For 10 crystals that contain tin, the table gives volume per atom and density. Everything in it was computed with LDA in the unnamed plane-wave code. The mean atomic mass isn't a calculated result. It follows directly from the formula.

```
crystal     structure  mean atomic mass (u)  volume per atom (Å³)  density (g/cm³)
ZnSnP2          I-42d                    62                  21.7              4.7
SnO2            I-42d                    50                  20.9              4.0
SnO2             Amm2                    50                  11.9              7.0
SnSe        rock salt                    99                  25.6              6.4
Si3Sn            C2/m                    51                  22.7              3.7
Ge2Sn    antifluorite                    88                  24.2              6.0
SnTe        rock salt                   123                  30.3              6.8
SnBi3          I4/mmm                   186                  28.9             10.7
SnSe             Cmmm                    99                  25.1              6.6
Cu3Sn            Pmmn                    77                  13.4              9.6
```

SnTe has the largest volume per atom in the table (30.3 Å³), and SnO2 (Amm2) has the smallest volume per atom (11.9 Å³). Crystals with a larger volume per atom mostly have a higher mean atomic mass as well, though not in every case. A case that breaks the pattern is Si3Sn. Its volume per atom is larger than that of Cu3Sn (22.7 Å³ vs. 13.4 Å³), and still its mean atomic mass is lower, 51 u against 77 u for Cu3Sn.